Using PySCF with PBEsol0, we calculated the band gaps of 6 crystals of space group Pm. Here are the numbers. Before these calculations, all structures were relaxed with rev-vdW-DF2. Unlike the other columns, the mean atomic mass is simply worked out from the formula.

```
crystal       band gap (eV)  mean atomic mass (u)
Ge3SnSe2S2            1.926                  69.8
Ge3SnTeSe2S           1.723                  81.8
Ge2Sn2Se3S            1.675                  81.5
Ge3SnTe2Se2           1.519                  93.7
Ge4Te2SeS             1.262                  82.1
Ge2Sn2Te2SeS          1.056                  93.6
```

Crystals with a larger band gap tend to have a lower mean atomic mass, though not in every case. One exception is Ge3SnTeSe2S compared with Ge2Sn2Se3S: Ge3SnTeSe2S has the larger band gap of the two (1.723 eV against 1.675 eV), yet its mean atomic mass is higher (81.8 u against 81.5 u). The largest band gap in the table belongs to Ge3SnSe2S2 (1.926 eV), and the smallest to Ge2Sn2Te2SeS (1.056 eV). These results do not tell us which of the crystals can be made. Some of them exist only on paper.